Crystals that contain silicon: effective electron mass, maximum zone-centre phonon frequency without LO shift and static permittivity

Calculations with PBEsol in Quantum ESPRESSO gave the effective electron mass, maximum zone-centre phonon frequency without LO shift and static permittivity of 11 crystals that contain silicon. The table shows the results.

| crystal | electron mass (mₑ) | max. phonon at Γ, no LO shift (cm⁻¹) | static relative permittivity |
|---|---|---|---|
| TaIrSi (half-Heusler) | 0.2 | 287.73 | 25 |
| SiO2 (C222_1) | 0.6 | 1239.16 | 4 |
| Si3Ge3N8 (P-6) | 0.4 | 980.17 | 9 |
| SiGe5N8 (I-4) | 0.3 | 866.48 | 12 |
| Si3GeO8 (P2/m) | 0.5 | 944.85 | 12 |
| SrSiO3 (cubic perovskite) | 0.3 | 624.66 | 20 |
| Si3Ge3N8 (R3) | 0.3 | 903.37 | 11 |
| Si2GeO6 (C2) | 0.5 | 1097.99 | 5 |
| Si2CO6 (C2) | 0.5 | 1166.72 | 6 |
| SiGe3O8 (C2/m) | 0.3 | 847.02 | 13 |
| SiGeO4 (P-42_1m) | 0.3 | 872.60 | 13 |

In most cases, a higher static permittivity comes with a lower maximum zone-centre phonon frequency without LO shift. An exception is Si3GeO8. Its static permittivity of 12 is higher than the 11 of Si3Ge3N8 (R3). Its maximum zone-centre phonon frequency without LO shift of 944.85 cm⁻¹ is higher than the 903.37 cm⁻¹ of Si3Ge3N8 (R3). The maximum zone-centre phonon frequency without LO shift ranges from 287.73 cm⁻¹ for TaIrSi to 1239.16 cm⁻¹ for SiO2.